**Lattice parameter a and Fermi velocity calculated for crystals of space group I4/mmm that contain hafnium**

The table summarizes the lattice parameter a and Fermi velocity computed for 6 crystals of space group I4/mmm that contain hafnium, using the RPBE method as implemented in SIESTA 5.4.2. The mean atomic mass column is determined by the formula of each crystal, not by the calculations.

```
crystal   a (Å)  mean atomic mass (u)  mean Fermi velocity (×10⁵ m/s)
HfH2     3.5096                 60.17                            4.58
Hf2Pd    3.3028                154.47                            4.15
Hf2Au    3.2700                184.65                            4.87
Hf2Ag    3.2453                154.95                            4.53
LiHf2    3.2090                121.31                            3.85
Hf2Cu    3.2012                140.18                            3.64
```

The largest lattice parameter a is found for HfH2 (3.5096 Å), the smallest for Hf2Cu (3.2012 Å). A broad positive correlation between Fermi velocity and lattice parameter a is observed, with a higher Fermi velocity mostly going together with a larger lattice parameter a. An exception is provided by Hf2Au and HfH2: Hf2Au has the higher Fermi velocity (4.87 ×10⁵ m/s against 4.58 ×10⁵ m/s), yet its lattice parameter a is smaller (3.2700 Å against 3.5096 Å). For the series Hf2Cu 3.2012 Å, Hf2Ag 3.2453 Å, Hf2Au 3.2700 Å, obtained by moving one element down its group, each step is accompanied by an increase in lattice parameter a.